Distance to the site's neighbours, substitution energy, gap between filled and empty levels and change in volume per atom of lutetium-doped crystals that contain oxygen

The table lists the distance to the site's neighbours, substitution energy, gap between filled and empty levels and change in volume per atom of 6 lutetium-doped crystals that contain oxygen, calculated with PBE in VASP.

| crystal | crystal structure | defect | mean distance to neighbours (Å) | substitution energy (eV) | gap between filled and empty levels (eV) | change in volume (%) |
|---|---|---|---|---|---|---|
| LaYAl2O6 | R32 | Lu-doped, cell of 40 atoms | 2.2379 | 0.11 | 4.6 | -0.311 |
| Ca2SiCO6 | R32 | Lu-doped, cell of 40 atoms | 2.2761 | 1.12 | 0.0 | -0.107 |
| SrCu2O2 | I4_1/amd | Lu-doped, cell of 30 atoms | 2.3052 | 0.45 | 0.0 | -0.313 |
| YTaO4 | P2/c | Lu-doped, cell of 24 atoms | 2.3682 | -0.05 | 4.1 | -0.805 |
| BaO2 | I4/mmm | Lu-doped, cell of 24 atoms | 2.5813 | -1.04 | 0.9 | -0.997 |
| BaZr2PbO6 | Pmm2 | Lu-doped, cell of 40 atoms | 2.8556 | 1.36 | 0.0 | -0.627 |

The distance to the site's neighbours and the change in volume per atom tend to move in opposite directions: a larger distance to the site's neighbours usually comes with a smaller change in volume per atom. The tendency does not hold for Lu-doped Ca2SiCO6 and Lu-doped LaYAl2O6. Although Lu-doped Ca2SiCO6 has a larger distance to the site's neighbours (2.2761 Å against 2.2379 Å), its change in volume per atom is larger than that of Lu-doped LaYAl2O6 (-0.107 % against -0.311 %). The smallest change in volume per atom belongs to Lu-doped BaO2 (-0.997 %), the largest change in volume per atom to Lu-doped Ca2SiCO6 (-0.107 %). Neutral defects are considered throughout, and the energies use the pure elements as the reservoir for exchanged atoms.